# Crystals that contain hydrogen: calculated effective hole mass, effective electron mass and density

For 9 crystals that contain hydrogen, the effective hole mass, effective electron mass and density listed in the table are results of calculations carried out with GPAW at the r2SCAN level.

| crystal | structure | hole mass (mₑ) | electron mass (mₑ) | density (g/cm³) |
|---|---|---|---|---|
| KPH2 | P2_1/m | 0.77 | 0.7 | 1.478 |
| CsBaH3 | cubic perovskite | 0.77 | 0.5 | 3.228 |
| NaH | rock salt | 1.54 | 0.5 | 1.446 |
| CsRb3H4 | Pm-3m | 0.86 | 0.5 | 2.855 |
| RbNaH2 | P4/mmm | 0.91 | 0.5 | 2.144 |
| NaAgPdH4 | I-4m2 | 0.86 | 0.3 | 5.044 |
| CaGaGeH | P3m1 | 0.27 | 0.3 | 4.330 |
| CsH | rock salt | 0.76 | 0.5 | 3.420 |
| CsCaH3 | cubic perovskite | 0.96 | 0.5 | 2.992 |

- NaH has the lowest density in the table, 1.446 g/cm³, whereas that of NaAgPdH4, 5.044 g/cm³, is the highest.
- The data suggest that the effective electron mass is generally smaller in crystals whose density is higher.
- A counterexample is provided by KPH2, whose density is higher than that of NaH (1.478 g/cm³ against 1.446 g/cm³) while its effective electron mass is larger (0.7 mₑ against 0.5 mₑ).